Calculated maximum shift of a host atom and defect formation energy of point defects in crystals that contain indium

This table gives calculated maximum shift of a host atom and defect formation energy for 9 point defects in crystals that contain indium. The calculations used PET-OMat-S and were run in UPET.

```
crystal      crystal structure                                       defect  max. shift of a host atom (Å)  defect formation energy (eV)
AlIn5N6                   P3m1            Li interstitial, cell of 37 atoms                           1.24                           0.2
InSb                      Cmcm  Sb vacancy (next to 6 In), cell of 23 atoms                           1.15                           0.6
In8Sb7P                     Cm   Sb vacancy (site 5 of 7), cell of 31 atoms                           0.93                           1.9
Ga3In3Sb4P2               C222    P vacancy (site 2 of 2), cell of 23 atoms                           0.77                           1.7
KInBr2                   P-3m1            Br interstitial, cell of 37 atoms                           0.76                          -0.4
Al5InAs6                    Cm   As vacancy (site 2 of 6), cell of 23 atoms                           0.74                           2.4
In2AsP                     R3m            In interstitial, cell of 29 atoms                           0.29                           2.5
YScInN3                   Imm2           Sc-on-Y antisite, cell of 30 atoms                           0.08                          -0.2
Sc2InN3                  P-3m1          Sc-on-In antisite, cell of 36 atoms                           0.07                          -4.3
```

Sorting by defect formation energy leaves the maximum shift of a host atom scattered without a visible pattern.